This table holds mean nearest-neighbour distance and surface energy of 8 films that contain tin, each computed with PET-MAD-S 1.6 using UPET 0.3.1.

```
crystal,crystal structure,film,mean nearest-neighbour distance (Å),surface energy (J/m²)
Si2GeSnC2(100),I-4m2,5.2 Å,2.004,1.6
CuAg2Sn(100),Pmmn,7.1 Å,2.810,0.8
Ti3Sn(001),Cmcm,9.4 Å,2.814,1.7
SnPb4Se5(100),I4/mmm,6.6 Å,2.857,0.6
HfSn(11-20),R-3m,11.2 Å,3.004,1.3
Sc2Ni2Sn(100),P4/mbm,10.5 Å,2.584,1.6
Ti2SiSn(100),Pmn2_1,7.6 Å,2.609,1.5
SnPbO2(110),Imma,7.9 Å,2.164,0.5
```

- The mean nearest-neighbour distance is largest for HfSn(11-20) and smallest for Si2GeSnC2(100), at 3.004 Å and 2.004 Å.
- Across these entries the mean nearest-neighbour distance and the surface energy vary without a clear pattern between them.
- A similar mean nearest-neighbour distance does not ensure a similar surface energy: CuAg2Sn(100) and Ti3Sn(001) have 2.810 Å and 2.814 Å, yet 0.8 J/m² and 1.7 J/m².